**Young's modulus, elastic constant C12 and lattice parameter a of crystals of space group P-4m2 that contain tin: calculated values**

The table lists the Young's modulus, elastic constant C12 and lattice parameter a of 6 crystals of space group P-4m2 that contain tin, which I calculated with r2SCAN in VASP 6.6.1.

```
crystal	Young's modulus (GPa)	C12 (GPa)	a (Å)
Si7Sn	147.1	29.4	3.936
SiGe2Sn	114.5	20.3	4.112
GeSnPb2	46.1	20.0	4.632
Ge3Sn	102.2	20.1	4.174
SiSn3	78.5	20.8	4.441
Si2GeSn	122.8	22.0	4.081
```

The elastic constant C12 and the Young's modulus tend to go together: a higher elastic constant C12 mostly comes with a higher Young's modulus. One exception is SiSn3: its elastic constant C12 is higher than that of SiGe2Sn (20.8 GPa against 20.3 GPa), yet its Young's modulus is lower (78.5 GPa against 114.5 GPa). GeSnPb2 and Ge3Sn are almost equal in elastic constant C12, at 20.0 GPa and 20.1 GPa. Their Young's moduli, 46.1 GPa and 102.2 GPa, are clearly apart.